The mean nearest-neighbour distance, net spin moment per atom and density given here for 8 crystals that contain iron are results of PBEsol calculations run in the unnamed plane-wave code.

```
crystal      structure  mean nearest-neighbour distance (Å)  net moment per atom (μB)  density (g/cm³)
FeCu2GeSe4       I-42m                               2.3780                      0.00              5.7
VFeO3              R3c                               1.8976                      0.60              5.3
FeTeO4F           C2/c                               1.8741                      0.71              4.5
Fe3Ni5Pt3Ir       Pmmm                               2.5178                      1.14             13.9
FeNi2Pt         P4/mmm                               2.5641                      1.18             12.8
Fe2Co3Ge         P-3m1                               2.4208                      1.62              8.9
Fe3CoCuPd         Amm2                               2.4888                      1.63              9.3
Fe7Co             Cmmm                               2.4199                      2.22              8.5
```

Most crystals with a larger mean nearest-neighbour distance also show a higher density. Compared with Fe3Ni5Pt3Ir, FeNi2Pt goes against the tendency. Its mean nearest-neighbour distance is larger (2.5641 Å against 2.5178 Å), but its density is lower (12.8 g/cm³ against 13.9 g/cm³). Of all entries, FeNi2Pt has the largest mean nearest-neighbour distance (2.5641 Å) and FeTeO4F the smallest mean nearest-neighbour distance (1.8741 Å).